# Calculated elastic constant C12, transverse speed of sound and Fermi velocity for crystals that contain titanium

Each row is one of 19 crystals that contain titanium. The columns give the elastic constant C12, transverse speed of sound and Fermi velocity. These are calculated values (PBEsol, the unnamed code).

| crystal | structure | C12 (GPa) | transverse speed of sound (km/s) | mean Fermi velocity (×10⁵ m/s) |
|---|---|---|---|---|
| TiAlC2 | P4/mmm | 168 | 5.24 | 4.3 |
| TiAlC2 | R-3m | 144 | 4.88 | 4.7 |
| TiAlCo2 | P4/mmm | 102 | 3.77 | 2.8 |
| TiAs | rock salt | 38 | 3.35 | 4.5 |
| Ti3Zn | Cu3Au type | 90 | 3.23 | 2.0 |
| Ti2AlAg | P3m1 | 86 | 3.15 | 2.6 |
| TiAl2Ag | I-4m2 | 96 | 3.14 | 3.8 |
| TiMnRh2 | Heusler | 170 | 3.00 | 3.7 |
| TiCu2 | P6/mmm | 121 | 2.93 | 4.1 |
| Ti2CuRh | P4mm | 152 | 2.89 | 2.6 |
| TiAl2Pt | P4/mmm | 106 | 2.77 | 3.7 |
| TiNbAlMo | F-43m | 155 | 2.71 | 2.2 |
| TiTaMo2 | P4mm | 152 | 2.69 | 4.5 |
| TiNbMo2 | F-43m | 152 | 2.60 | 5.3 |
| Ti2NiMo | P4/mmm | 169 | 2.60 | 2.9 |
| Ti2NiW | P4/mmm | 182 | 2.53 | 3.3 |
| TiTaGe2 | R-3m | 84 | 2.41 | 4.1 |
| TiMoGe | P3m1 | 123 | 1.83 | 2.8 |
| Ti3Au | Cu3Au type | 131 | 1.77 | 1.9 |

In this table, transverse speed of sound and Fermi velocity show no clear relation. Compare TiCu2 and Ti2CuRh. The transverse speed of sound is nearly equal (2.93 km/s and 2.89 km/s). The Fermi velocity, however, is 4.1 ×10⁵ m/s and 2.6 ×10⁵ m/s. The Fermi velocity spans from 1.9 ×10⁵ m/s for Ti3Au to 5.3 ×10⁵ m/s for TiNbMo2.